Computed band gaps of crystals of space group C2/m that contain oxygen

For 9 crystals of space group C2/m that contain oxygen, we calculated the band gaps with TPSS, using VASP 6.6.1. The results are given below. Structural relaxation had been carried out with PBEsol before the present calculations. The mean atomic mass follows from the formula alone and does not depend on the calculations.

| crystal | mean atomic mass (u) | band gap (eV) |
|---|---|---|
| LaMg2TaO6 | 46 | 3.3 |
| AlInO3 | 38 | 2.2 |
| HfTi3O8 | 38 | 2.1 |
| Y2InCu3O6 | 48 | 1.9 |
| LaTaSn2O6 | 65 | 1.6 |
| Bi4NClO4 | 95 | 0.7 |
| Bi4INO4 | 104 | 0.4 |
| CrPdO2 | 48 | 0.0 |
| TiRuBi2O6 | 66 | 0.0 |

Although their mean atomic mass is almost equal, at 65 u for LaTaSn2O6 and 66 u for TiRuBi2O6, the two differ clearly in band gap: 1.6 eV against 0.0 eV. Crystals with a higher mean atomic mass tend to have a smaller band gap.

The trend does not hold for Bi4NClO4 and CrPdO2. Although the mean atomic mass of Bi4NClO4 is higher (95 u compared with 48 u), its band gap is larger, at 0.7 eV against 0.0 eV. The 3 crystals that contain bismuth have a mean band gap of 0.4 eV, compared with 1.9 eV for the others.